Table: mean nearest-neighbour distance, density and formation energy of crystals that contain niobium

Below are 18 crystals that contain niobium with their mean nearest-neighbour distance, density and formation energy. All values were calculated with r2SCAN in VASP 6.6.1.

| crystal | structure | mean nearest-neighbour distance (Å) | density (g/cm³) | formation energy (eV/atom) |
|---|---|---|---|---|
| NbW3 | Fm-3m | 2.7627 | 16.481 | -0.05 |
| NbSi2BiO8 | I-4m2 | 1.7328 | 5.816 | -2.54 |
| SrCaHfNbO6 | F-43m | 2.1815 | 6.178 | -3.33 |
| Hf2Ti2NbC5 | Imm2 | 2.2146 | 8.890 | -1.02 |
| CaNbNO2 | P4mm | 2.0060 | 4.334 | -2.54 |
| NbCu3Te2S2 | Cmm2 | 2.3965 | 5.327 | -0.55 |
| NbVO4 | I-4m2 | 1.9781 | 4.731 | -2.81 |
| TaNbO4 | P2_1/c | 2.0059 | 7.935 | -2.83 |
| Nb2PtIrW2Mo2 | P1 | 2.5734 | 14.618 | -0.20 |
| Ti2TaNbRu4 | P4/mmm | 2.6960 | 10.609 | -0.58 |
| ZrTi2NbSi8 | Pmm2 | 2.5174 | 4.657 | -0.53 |
| NbAg2AsO6 | R32 | 1.8587 | 5.497 | -1.13 |
| TaNb4C5 | Amm2 | 2.2694 | 8.781 | -0.27 |
| HfTa2NbMo4 | P4/mmm | 2.7958 | 12.434 | -0.12 |
| TiNbC2 | P2/m | 2.1776 | 6.375 | -0.91 |
| Ta2Nb4C3 | Cm | 2.1920 | 10.129 | -0.66 |
| Ta2Nb3WC3N3 | P31m | 2.1896 | 11.615 | -0.86 |
| TiTaNbVO8 | Pm | 1.9297 | 6.146 | -3.02 |

Broadly, the higher the formation energy, the larger the mean nearest-neighbour distance, though the rule is not strict. The trend breaks down for NbAg2AsO6 and SrCaHfNbO6. Although NbAg2AsO6 has the higher formation energy of the two (-1.13 eV/atom and -3.33 eV/atom), its mean nearest-neighbour distance is smaller than that of SrCaHfNbO6 (1.8587 Å and 2.1815 Å). There's a further case with TaNb4C5 and Ti2TaNbRu4. Of the two, TaNb4C5 has the higher formation energy, -0.27 eV/atom compared with -0.58 eV/atom, but its mean nearest-neighbour distance of 2.2694 Å is smaller than the 2.6960 Å of Ti2TaNbRu4. Averaged over the 7 crystals that contain oxygen, the formation energy is -2.60 eV/atom. For the others it is -0.52 eV/atom.